**Table of minimum direct gaps for crystals that contain oxygen**

The minimum direct gaps in this table were calculated for 10 crystals that contain oxygen with PBE+D3(BJ). The calculations were run in GPAW. Structural relaxation had been done earlier, with PBE. The mean atomic mass is taken from the formula of each crystal, not from the calculations.

```json
[
  {"crystal": "GaAgO2 (P6_3/mmc)", "minimum direct gap (eV)": 1.635, "mean atomic mass (u)": 52.4},
  {"crystal": "SnSiO4 (Cmmm)", "minimum direct gap (eV)": 1.617, "mean atomic mass (u)": 35.1},
  {"crystal": "Zn3Sn2O5 (Imm2)", "minimum direct gap (eV)": 1.039, "mean atomic mass (u)": 51.4},
  {"crystal": "Ga3NO3 (R-3m)", "minimum direct gap (eV)": 1.746, "mean atomic mass (u)": 38.7},
  {"crystal": "SiO2 (Fd-3m)", "minimum direct gap (eV)": 6.367, "mean atomic mass (u)": 20.0},
  {"crystal": "ZnSO4 (Pnma)", "minimum direct gap (eV)": 3.886, "mean atomic mass (u)": 26.9},
  {"crystal": "Ge2N2O (Cmc2_1)", "minimum direct gap (eV)": 2.724, "mean atomic mass (u)": 37.9},
  {"crystal": "Na5Au3O4 (I4/mmm)", "minimum direct gap (eV)": 0.299, "mean atomic mass (u)": 64.2},
  {"crystal": "Si2GeO6 (C222)", "minimum direct gap (eV)": 4.566, "mean atomic mass (u)": 25.0},
  {"crystal": "Si2GeO6 (C2)", "minimum direct gap (eV)": 4.789, "mean atomic mass (u)": 25.0}
]
```

Crystals with a higher mean atomic mass mostly have a smaller minimum direct gap. Not every pair follows the pattern. For Ga3NO3 and SnSiO4, the mean atomic masses are 38.7 u and 35.1 u, so Ga3NO3 has the higher mean atomic mass, yet the minimum direct gaps are 1.746 eV and 1.617 eV, and the minimum direct gap of Ga3NO3 is the larger one. Of all entries, Na5Au3O4 has the smallest minimum direct gap at 0.299 eV, and SiO2 the largest at 6.367 eV. For the 4 crystals in the table that contain silicon, the mean minimum direct gap comes to 4.335 eV. The remaining crystals have a mean of 1.888 eV.